The table below lists the lattice parameter a, band gap and formation energy of 6 crystals of space group R-3c that contain nitrogen, all calculated with PBEsol in Quantum ESPRESSO.

```
crystal	a (Å)	band gap (eV)	formation energy (eV/atom)
NaNO3	5.11	3.050	-1.0604
In2C3N6	6.08	2.136	-0.0062
Ga2C3N6	5.59	1.823	-0.0628
NaS3N	6.75	0.000	0.0333
Zr3N2	5.60	0.000	-1.6169
NaSe3N	5.72	0.000	0.2050
```

Of all entries, NaS3N shows the largest lattice parameter a (6.75 Å). At the other end stands NaNO3, with 5.11 Å. A larger lattice parameter a usually goes with a higher formation energy in this table. The trend does not hold for In2C3N6 and NaSe3N. Although the lattice parameter a of In2C3N6 is larger (6.08 Å compared with 5.72 Å), its formation energy of −0.0062 eV/atom is lower than the 0.2050 eV/atom of NaSe3N. Ga2C3N6 and Zr3N2 have nearly the same lattice parameter a (5.59 Å and 5.60 Å) but clearly different formation energies (−0.0628 eV/atom and −1.6169 eV/atom).

With PBEsol, calculated band gaps usually fall below the measured values.